## Calculated lattice parameter a and density of crystals of space group Ia-3 that contain oxygen

The table below lists the lattice parameter a and density of 7 crystals of space group Ia-3 that contain oxygen, as calculated with MACE-MPA-0 in MACE 0.3.16. The mean atomic mass is included for reference. It is determined by the formula, not by the calculations.

```
crystal  mean atomic mass (u)   a (Å)  density (g/cm³)
Al2O3                   20.39   8.964             3.76
In2O3                   55.53  10.299             6.75
Gd2O3                   72.50  10.852             7.54
Y2O3                    45.16  10.704             4.89
Ga2O3                   37.49   9.376             6.04
La2O3                   65.16  11.399             5.84
Sc2O3                   27.58   9.916             3.76
```

At 11.399 Å, the lattice parameter a of La2O3 is the largest in this set. That of Al2O3, at 8.964 Å, is the smallest. In general, crystals with a higher mean atomic mass also have a larger lattice parameter a, although the relation is not strict. This does not hold for In2O3 and Y2O3. The mean atomic mass is 55.53 u for In2O3 and 45.16 u for Y2O3, whereas the lattice parameter a is 10.299 Å for In2O3 and 10.704 Å for Y2O3, so that the lattice parameter a of In2O3 is smaller. Going down the group for the one changing element, the lattice parameter a increases consistently: Al2O3 8.964 Å, Ga2O3 9.376 Å, In2O3 10.299 Å.